**Calculated product of resistivity and mean free path, heat capacity at 300 K and entropy at 298 K for crystals that contain lanthanum**

Here are the product of resistivity and mean free path, heat capacity at 300 K and entropy at 298 K for 9 crystals that contain lanthanum. All values were calculated with PBEsol, using VASP.

| crystal | structure | resistivity × mean free path (×10⁻¹⁶ Ω m²) | isobaric heat capacity at 300 K (J/(K·mol of atoms)) | entropy at 298 K (J/(K·mol of atoms)) |
|---|---|---|---|---|
| LaIr2 | cubic Laves | 31.638 | 25.11 | 43.0 |
| LaIrSi3 | I4mm | 18.944 | 22.81 | 28.6 |
| LaRu2As2 | I4/mmm | 17.917 | 24.60 | 35.0 |
| LaGa2 | P6/mmm | 16.935 | 24.81 | 40.7 |
| LaNi2P2 | I4/mmm | 14.988 | 23.75 | 29.9 |
| LaIn3 | Cu3Au type | 11.972 | 25.53 | 46.8 |
| LaSe | rock salt | 11.614 | 24.89 | 40.1 |
| LaFe2P2 | I4/mmm | 11.291 | 22.14 | 25.4 |
| LaPb3 | Cu3Au type | 10.394 | 25.92 | 54.0 |

Of all the crystals here, LaIr2 has the largest product of resistivity and mean free path (31.638 ×10⁻¹⁶ Ω m²), while LaPb3 has the smallest (10.394 ×10⁻¹⁶ Ω m²). The product of resistivity and mean free path does not follow the heat capacity at 300 K in any obvious pattern here.